This table holds the surface energy and mean nearest-neighbour distance for 16 films that contain silicon. None of it is measured: the numbers were computed with PET-OMAD-S, using UPET.

| crystal | crystal structure | film | surface energy (J/m²) | mean nearest-neighbour distance (Å) |
|---|---|---|---|---|
| HfTiMo2Si4(100) | C2/m | 18.8 Å | 2.408 | 2.4875 |
| TiRuSi(001) | Pnma | 10.9 Å | 2.397 | 2.4173 |
| Hf4ZnSi(100) | I422 | 13.2 Å | 2.257 | 2.6864 |
| Re2SiGe(100) | P2_1 | 9.6 Å | 2.121 | 2.4577 |
| TaSiAs(100) | P4/nmm | 8.8 Å | 2.049 | 2.5705 |
| HfMo2Si6(001) | C222 | 13.0 Å | 2.006 | 2.5236 |
| NiSi(001) | Pnma | 11.2 Å | 1.978 | 2.2587 |
| ZrHfSi2(010) | P2_1/m | 5.6 Å | 1.973 | 2.5375 |
| Ta3SiGe5(001) | C2 | 20.3 Å | 1.672 | 2.6155 |
| TiPtSiGe(010) | Pmc2_1 | 13.1 Å | 1.609 | 2.4742 |
| Si3GeC2(100) | Imm2 | 9.4 Å | 1.583 | 1.9499 |
| HfSiC2(11-20) | R3m | 6.6 Å | 1.570 | 1.9161 |
| SiGe4C3(11-20) | P3m1 | 6.7 Å | 1.050 | 1.9273 |
| Si2Ge2SnC(010) | Imm2 | 3.9 Å | 0.849 | 2.2659 |
| Lu2Si2O7(110) | C2/m | 15.8 Å | 0.807 | 1.7340 |
| Si4Ge2SnC3(11-20) | P3m1 | 3.5 Å | 0.719 | 1.9290 |

Crystals with a higher surface energy tend to have a larger mean nearest-neighbour distance as well, though this is a tendency and not a strict rule. For TiRuSi(001) and Ta3SiGe5(001) the rule breaks down. The surface energy is 2.397 J/m² for TiRuSi(001) and 1.672 J/m² for Ta3SiGe5(001), while the mean nearest-neighbour distance is 2.4173 Å for TiRuSi(001) and 2.6155 Å for Ta3SiGe5(001), so the mean nearest-neighbour distance of TiRuSi(001) is smaller. TiPtSiGe(010) and Si3GeC2(100) have nearly the same surface energy, 1.609 J/m² and 1.583 J/m², but clearly different values of the mean nearest-neighbour distance, 2.4742 Å and 1.9499 Å. The highest surface energy belongs to HfTiMo2Si4(100), with 2.408 J/m², and the lowest surface energy to Si4Ge2SnC3(11-20), with 0.719 J/m². The 5 crystals that contain carbon have a mean surface energy of 1.154 J/m². The others average 1.934 J/m².